All 9 point defects in crystals that contain yttrium in the table were calculated in VASP 6.6.1 with LDA, and the maximum gap near the Fermi level and maximum atomic spin moment given are the resulting values. Before these calculations, all structures had been relaxed using r2SCAN.

| crystal | crystal structure | defect | max. gap near the Fermi level (eV) | max. spin moment of an atom (μB) |
|---|---|---|---|---|
| YScSiO5 | C2 | Cl-doped, cell of 32 atoms | 4.1 | 0.35 |
| Y2TaNbO8 | C2 | Br-doped, cell of 24 atoms | 3.1 | 0.67 |
| YSc4N5 | C2/m | Sc vacancy (site 1 of 2), cell of 29 atoms | 0.4 | 0.14 |
| YScSi2O7 | C2 | Ga-doped, cell of 33 atoms | 4.5 | 0.42 |
| YGaIn2N4 | Cm | Ga vacancy, cell of 31 atoms | 0.4 | 0.46 |
| YVO4 | I4_1/a | W-doped, cell of 24 atoms | 2.8 | 0.34 |
| YScTa2O8 | P2 | H interstitial, cell of 25 atoms | 3.5 | 0.29 |
| YAlO3 | Pnma | Sn-doped, cell of 40 atoms | 3.9 | 0.33 |
| YNbO4 | P2/c | Mo-doped, cell of 24 atoms | 2.5 | 0.73 |

Knowing the maximum gap near the Fermi level of a crystal in this table tells one little about its maximum atomic spin moment.